The table lists the surface energy, minimum direct gap and electron affinity of 7 films that contain silicon, calculated with PBEsol in ABINIT 10.8.3.

<table>
<tr><th>crystal</th><th>crystal structure</th><th>film</th><th>surface energy (J/m²)</th><th>minimum direct gap (eV)</th><th>electron affinity (eV)</th></tr>
<tr><td>ZrSiC2(11-20)</td><td>R3m</td><td>9.9 Å</td><td>1.324</td><td>0.87</td><td>2.9</td></tr>
<tr><td>TiSiC2(10-10)</td><td>P6_3mc</td><td>14.0 Å</td><td>2.071</td><td>0.53</td><td>4.4</td></tr>
<tr><td>Ge2SiN4(010)</td><td>P2_1/m</td><td>7.6 Å</td><td>2.371</td><td>0.96</td><td>5.0</td></tr>
<tr><td>Si5C(100)</td><td>Imm2</td><td>3.5 Å</td><td>1.114</td><td>1.34</td><td>4.4</td></tr>
<tr><td>Y2Si2O7(010)</td><td>P2_1/c</td><td>10.8 Å</td><td>1.092</td><td>4.21</td><td>2.3</td></tr>
<tr><td>SiO2(0001)</td><td>P3_221</td><td>12.7 Å</td><td>2.414</td><td>3.83</td><td>4.6</td></tr>
<tr><td>SiGeO4(001)</td><td>P2_1</td><td>14.1 Å</td><td>1.575</td><td>2.91</td><td>5.2</td></tr>
</table>

SiGeO4(001) has the largest electron affinity, 5.2 eV, while Y2Si2O7(010) has the smallest, 2.3 eV. Where the electron affinity is larger, the surface energy is mostly higher too. SiGeO4(001) and SiO2(0001) go against this tendency. The electron affinity of SiGeO4(001) is larger (5.2 eV against 4.6 eV), yet its surface energy is lower: 1.575 J/m² against 2.414 J/m².